Below are 11 crystals of space group Fmm2 with their lattice parameter c, band gap, shear modulus and transverse speed of sound. Each value was computed in VASP 6.6.1 at the PBEsol level.

```
crystal,c (Å),band gap (eV),shear modulus (GPa),transverse speed of sound (km/s)
Al3Cu2Sn,8.616,0.0,53,3.03
Si3Sn,10.162,0.0,36,3.23
AlGaIn2As2P2,11.579,0.7,36,2.77
Mg6SbAs2P,12.639,0.9,26,2.90
GaCd2AgSe2S2,11.355,0.6,18,1.83
Ga2Ag2TeSe3,12.475,0.0,18,1.73
Mg2Hg2SeS3,11.436,0.9,16,1.75
Mg2Hg2Se3S,11.724,0.7,15,1.63
Na4Mg2SeS3,12.896,2.6,12,2.45
Cs2TeBr3Cl3,10.705,2.1,6,1.24
Cs2SnBr3Cl3,10.627,1.6,6,1.23
```

A higher transverse speed of sound usually goes with a higher shear modulus in this table. Na4Mg2SeS3 goes against this. Its transverse speed of sound is higher than that of Ga2Ag2TeSe3 (2.45 km/s against 1.73 km/s). Yet its shear modulus is lower (12 GPa against 18 GPa). The transverse speed of sound is highest for Si3Sn and lowest for Cs2SnBr3Cl3. The two values are 3.23 km/s and 1.23 km/s.

These results say nothing about whether each crystal can be made. Some of the crystals are only known on paper.